## Elastic constant C11, elastic constant C13 and formation energy of crystals of space group P4/mmm that contain cobalt

UPET 0.3.1 was used to calculate elastic constant C11, elastic constant C13 and formation energy at the PET-OMat-S level for 10 crystals of space group P4/mmm that contain cobalt, and the table reports the values obtained.

```
crystal      C11 (GPa)  C13 (GPa)  formation energy (eV/atom)
Mg2CoAg          109.1       65.1                      -0.019
MnFe5Co2Pt2      235.9      177.3                      -0.048
CoNiGe4          168.4       98.9                      -0.165
CoRu             410.7      181.1                       0.179
Ti3Co            199.2       95.8                      -0.203
NbGaCo2          266.0      152.2                      -0.211
Co2Ni5Pt         268.7      147.0                      -0.020
FeCo6Pt          206.4      106.1                      -0.014
TaCo7            280.4      148.6                      -0.064
Fe3Co2Pt         259.6      162.3                      -0.088
```

Elastic constant C13 ranges from 65.1 GPa for Mg2CoAg to 181.1 GPa for CoRu. On the whole, elastic constant C13 follows elastic constant C11. Entries with a higher elastic constant C11 mostly show a higher elastic constant C13. The tendency does not hold for Co2Ni5Pt compared with MnFe5Co2Pt2. Although the elastic constant C11 of Co2Ni5Pt is higher (268.7 GPa against 235.9 GPa), its elastic constant C13, 147.0 GPa, is lower than the 177.3 GPa of MnFe5Co2Pt2. The comparison of TaCo7 with Fe3Co2Pt gives a further deviation. Although the elastic constant C11 of TaCo7 is higher (280.4 GPa against 259.6 GPa), the elastic constant C13 of TaCo7 is lower (148.6 GPa against 162.3 GPa).